Calculated values of change in volume per atom, substitution energy and distance to the site's neighbours for 9 point defects in crystals that contain molybdenum are given below. All runs used PBEsol in VASP 6.6.1.

```
crystal   crystal structure                      defect  change in volume (%)  substitution energy (eV)  mean distance to neighbours (Å)
WMoSi4                   P2  Re-doped, cell of 36 atoms                -0.112                      0.64                           2.6128
AlRu2Mo             Heusler  Re-doped, cell of 32 atoms                -0.099                      0.85                           2.6187
MoO3              ReO3 type  Ta-doped, cell of 32 atoms                 1.337                     -1.61                           1.9533
K2MoCl6               Fm-3m  Fe-doped, cell of 36 atoms                -1.145                      1.38                           2.2427
HfMoN2                P-6m2  Zr-doped, cell of 36 atoms                 0.186                     -0.04                           2.2754
WMo2                 I4/mmm  Ti-doped, cell of 27 atoms                -0.030                     -0.83                           2.7292
Ta5W4Mo              P4/mmm  Hf-doped, cell of 40 atoms                 0.344                      0.53                           2.8043
Ni2MoSi3                R3m  Ga-doped, cell of 24 atoms                 0.823                      0.11                           2.3773
NbMoN2                P-6m2   W-doped, cell of 36 atoms                 0.082                      0.26                           2.1576
```

Crystals with a higher substitution energy mostly had a smaller change in volume per atom. Hf-doped Ta5W4Mo and Ti-doped WMo2 were one exception. Although Hf-doped Ta5W4Mo had the higher substitution energy (0.53 eV, against -0.83 eV for Ti-doped WMo2), its change in volume per atom of 0.344 % was larger than the -0.030 % of Ti-doped WMo2. The highest substitution energy in the table was found for Fe-doped K2MoCl6, at 1.38 eV. The lowest substitution energy was that of Ta-doped MoO3, at -1.61 eV. Neutral defects only. Energies are for atoms exchanged with the pure elements.